This table gives calculated values of band gap, electron affinity and ionisation energy for 13 sheets that contain bromine. The calculations were done with LDA in GPAW. These calculations start from crystal structures that had been relaxed with another method, namely rev-vdW-DF2.

```
crystal	form	band gap (eV)	electron affinity (eV)	ionisation energy (eV)
CrSBr	2 layers	0.2	5.64	5.8
CrGaS2Br2	single layer	0.2	5.71	6.0
GePbPBr	2 layers	0.5	4.95	5.5
MoBr2O2	single layer	0.9	5.88	6.8
MnZnBr4	2 layers	1.1	4.92	6.0
InBr	3 layers	1.2	3.54	4.8
CrBr3	2 layers	1.2	5.03	6.3
GaSBr	2 layers	1.3	5.30	6.6
SnPbBr4	single layer	2.1	4.62	6.8
Al2InTlBr8	2 layers	2.2	4.23	6.4
AlTlBr4	2 layers	2.5	4.22	6.7
PbBr2	turned 180°, Br over a deeper Br	2.5	4.38	6.9
CdPbBr4	single layer	3.0	3.85	6.8
```

The band gap and the electron affinity tend to move in opposite directions in this table, although not without exception. Not every pair follows this. The electron affinity of PbBr2 (4.38 eV) is larger than that of InBr (3.54 eV), even though PbBr2 has a larger band gap, 2.5 eV against 1.2 eV. The 3 crystals that contain chromium have a mean band gap of 0.5 eV, while the rest have a mean of 1.7 eV.